Table of substitution energy, change in volume per atom and distance to the site's neighbours for point defects in crystals that contain germanium

This table holds the substitution energy, change in volume per atom and distance to the site's neighbours that I calculated for 8 point defects in crystals that contain germanium. The calculations were done with PBEsol in VASP 6.6.1.

| crystal | crystal structure | defect | substitution energy (eV) | change in volume (%) | mean distance to neighbours (Å) |
|---|---|---|---|---|---|
| GeSn | wurtzite | Ga-doped, cell of 36 atoms | −0.054 | −1.3 | 2.48 |
| SiGe2Pb | R3m | Sn-doped, cell of 28 atoms | −0.636 | −0.7 | 2.60 |
| MgTiAu2Ge2 | R3m | Si-doped, cell of 24 atoms | 0.015 | −0.6 | 2.87 |
| Si7Ge3Sn2 | P3m1 | Sb-doped, cell of 36 atoms | 0.474 | 0.0 | 2.57 |
| Si3GeO8 | P2/m | B-doped, cell of 48 atoms | 5.428 | 0.6 | 1.93 |
| Hf3Ge3N8 | R3 | C-doped, cell of 28 atoms | 2.268 | 1.4 | 2.02 |
| SnGeSiC | R3m | Bi-doped, cell of 28 atoms | 1.475 | 1.9 | 2.46 |
| Si4Ge2SnC3 | P3m1 | P-doped, cell of 30 atoms | 0.552 | 4.3 | 2.22 |

I find the largest change in volume per atom for P-doped Si4Ge2SnC3 (4.3 %) and the smallest for Ga-doped GeSn (−1.3 %). On the whole, a higher substitution energy goes with a larger change in volume per atom in this table. This does not hold for B-doped Si3GeO8 and P-doped Si4Ge2SnC3. Although B-doped Si3GeO8 has the higher substitution energy (5.428 eV against 0.552 eV), its change in volume per atom of 0.6 % is smaller than that of P-doped Si4Ge2SnC3, 4.3 %. All defects are taken as neutral. Their energies refer to atoms exchanged with the pure elements.